**A worked example: elastic constant C11, elastic constant C12, formation energy and elastic constant C13 in crystals that contain gallium**

Here we look at 16 crystals that contain gallium. For each one, the elastic constant C11, elastic constant C12, formation energy and elastic constant C13 were computed with MACE-MPA-0+D3(BJ), using MACE, and the results are collected in the table.

<table>
<tr><th>crystal</th><th>C11 (GPa)</th><th>C12 (GPa)</th><th>formation energy (eV/atom)</th><th>C13 (GPa)</th></tr>
<tr><td>GdAl2GaO6 (R3)</td><td>341.3</td><td>163.08</td><td>−2.985</td><td>100.90</td></tr>
<tr><td>LaGaIn2O6 (R3)</td><td>250.5</td><td>132.90</td><td>−2.306</td><td>82.40</td></tr>
<tr><td>GaIn3As2P2 (P-4m2)</td><td>106.3</td><td>31.91</td><td>−0.211</td><td>56.26</td></tr>
<tr><td>GaIn3Sb2As2 (P-4m2)</td><td>86.2</td><td>24.95</td><td>−0.120</td><td>45.29</td></tr>
<tr><td>Ga2In2Sb3As (R3m)</td><td>86.7</td><td>36.09</td><td>−0.098</td><td>30.55</td></tr>
<tr><td>GaCuS2 (R-3m)</td><td>107.0</td><td>43.90</td><td>−0.449</td><td>51.46</td></tr>
<tr><td>ScAlGa2N4 (P-42m)</td><td>248.4</td><td>144.19</td><td>−1.061</td><td>140.57</td></tr>
<tr><td>Al3GaIn2N6 (P31m)</td><td>296.6</td><td>119.45</td><td>−0.834</td><td>90.77</td></tr>
<tr><td>ScGa2InO6 (R3)</td><td>307.5</td><td>152.32</td><td>−2.397</td><td>101.51</td></tr>
<tr><td>Y2GaInSe6 (P-6m2)</td><td>74.1</td><td>64.97</td><td>−1.116</td><td>47.83</td></tr>
<tr><td>Y2AlGaO6 (R-3)</td><td>271.8</td><td>239.32</td><td>−3.218</td><td>96.17</td></tr>
<tr><td>Y2GaInS6 (P-6m2)</td><td>90.2</td><td>73.48</td><td>−1.371</td><td>63.72</td></tr>
<tr><td>ScAl2GaN4 (P4mm)</td><td>447.0</td><td>58.90</td><td>−1.173</td><td>160.46</td></tr>
<tr><td>ScAl2GaO6 (R3)</td><td>384.8</td><td>167.20</td><td>−3.059</td><td>119.68</td></tr>
<tr><td>NbGaO4 (P-4m2)</td><td>341.8</td><td>248.46</td><td>−2.346</td><td>83.21</td></tr>
<tr><td>YGaN2 (P-4m2)</td><td>193.9</td><td>85.27</td><td>−0.918</td><td>108.97</td></tr>
</table>

Sort the rows by formation energy and the elastic constant C12 mostly drops as you go, so a higher formation energy usually means a lower elastic constant C12. Al3GaIn2N6 and ScAl2GaN4 run against this tendency. Al3GaIn2N6 has the higher formation energy of the two (−0.834 eV/atom and −1.173 eV/atom), while its elastic constant C12 is higher (119.45 GPa and 58.90 GPa). Even with nearly equal formation energy, at −2.306 eV/atom for LaGaIn2O6 and −2.346 eV/atom for NbGaO4, the two crystals differ clearly in elastic constant C12, which is 132.90 GPa and 248.46 GPa.